In this section we compare 8 crystals that contain ruthenium. With LDA in GPAW, we calculate their volume per atom and maximum atomic spin moment, which the table lists.

```json
[
  {"crystal": "CoNiRu2 (P-6m2)", "volume per atom (Å³)": 11.63, "max. spin moment of an atom (μB)": 0.703},
  {"crystal": "CoRu (CsCl type)", "volume per atom (Å³)": 11.71, "max. spin moment of an atom (μB)": 1.137},
  {"crystal": "AlCoRu (half-Heusler)", "volume per atom (Å³)": 14.65, "max. spin moment of an atom (μB)": 1.437},
  {"crystal": "TaMnAlRu (F-43m)", "volume per atom (Å³)": 13.42, "max. spin moment of an atom (μB)": 0.707},
  {"crystal": "MnRu2Sn (Heusler)", "volume per atom (Å³)": 14.14, "max. spin moment of an atom (μB)": 2.876},
  {"crystal": "Ba2TaRuO6 (P4/mmm)", "volume per atom (Å³)": 12.76, "max. spin moment of an atom (μB)": 0.394},
  {"crystal": "VRuGe2 (Heusler)", "volume per atom (Å³)": 13.59, "max. spin moment of an atom (μB)": 1.723},
  {"crystal": "CoRu (Cmmm)", "volume per atom (Å³)": 12.00, "max. spin moment of an atom (μB)": 1.375}
]
```

- Crystals with a larger maximum atomic spin moment tend to have a larger volume per atom as well.
- The trend breaks for CoRu (CsCl type) and Ba2TaRuO6. Although the maximum atomic spin moment of CoRu (CsCl type) is larger (1.137 μB, compared with 0.394 μB for Ba2TaRuO6), the volume per atom of CoRu (CsCl type) is smaller (11.71 Å³, compared with 12.76 Å³).
- Likewise, CoRu (Cmmm) does not follow the tendency when we compare it with TaMnAlRu. Its maximum atomic spin moment is larger, 1.375 μB against 0.707 μB, but its volume per atom is smaller, 12.00 Å³ against 13.42 Å³.
- MnRu2Sn has the largest maximum atomic spin moment in the table (2.876 μB), and Ba2TaRuO6 has the smallest maximum atomic spin moment (0.394 μB).